## Calculated density and mean nearest-neighbour distance of crystals of three elements

Listed here are 16 crystals of three elements with their density and mean nearest-neighbour distance. The values were calculated with LDA, using VASP 6.6.1. Mean atomic masses are derived from the formulae, not from the calculations.

```
crystal           mean atomic mass (u)  density (g/cm³)  mean nearest-neighbour distance (Å)
AlIn3Sb4 (Amm2)                    107              5.5                               2.7254
WMo3N2 (Imm2)                       83             11.8                               2.0856
Gd2SO2 (P-3m1)                      76              7.7                               2.3829
TaNbN2 (P2/m)                       75             12.1                               2.1514
TaAlN (P4/nmm)                      74              9.6                               2.2813
NiCu2Ag (P4/mmm)                    73             10.2                               2.5540
Co3IrSi4 (R3)                       60              9.0                               2.3123
Hf3TiO8 (I-42m)                     59              9.5                               1.9609
TiSeS (P6_3mc)                      53              4.6                               2.4417
VMoN2 (P4/mmm)                      44              8.0                               2.0784
MgSn2O5 (Cmcm)                      43              5.6                               2.0044
MgSc3O (Pm-3m)                      35              3.4                               2.3786
HfSi3O8 (C2/m)                      33              6.2                               1.7972
NbSiO4 (Cmmm)                       31              5.4                               1.8125
ScBO3 (R-3c)                        21              3.6                               1.5202
BeSO4 (I-4)                         18              2.6                               1.4921
```

As a rule, though not without exceptions, the crystals whose mean atomic mass is higher also have the larger mean nearest-neighbour distance. Compared with TiSeS, WMo3N2 has the higher mean atomic mass (83 u against 53 u) and yet the smaller mean nearest-neighbour distance (2.0856 Å against 2.4417 Å). No crystal in the table exceeds the mean nearest-neighbour distance of AlIn3Sb4, which is 2.7254 Å, and none falls below that of BeSO4, which is 1.4921 Å.